The table lists the calculated effective electron mass and volume per atom of 12 crystals of space group P-3m1, obtained with PBE in VASP. As PBE usually overestimates volumes slightly, the calculated densities tend to be slightly too low. The calculations leave open whether all of these crystals can be made, and some of them exist only on paper.

```
crystal     electron mass (mₑ)  volume per atom (Å³)
BaCaRe2H18                 1.6                 9.408
La2TeS2                    0.7                30.451
Ba2SrSn3O9                 0.1                14.431
CaZn2As2                   0.2                21.419
RbAgBr2                    0.3                32.450
MnCdS2                     0.8                19.326
LaGa2BiO6                  0.5                14.236
Ba3Zr2HfO9                 0.5                14.992
K5LiF6                     0.6                17.886
KAu3O2                     1.2                25.256
Ag3IBr2                    0.2                26.307
SrMg2P2                    0.4                23.410
```

The data show no clear connection between the effective electron mass and the volume per atom. The mean volume per atom is 12.944 Å³ for the 3 crystals that contain barium and 23.416 Å³ for the others. Among these crystals, RbAgBr2 has the largest volume per atom, at 32.450 Å³, and BaCaRe2H18 the smallest volume per atom, at 9.408 Å³.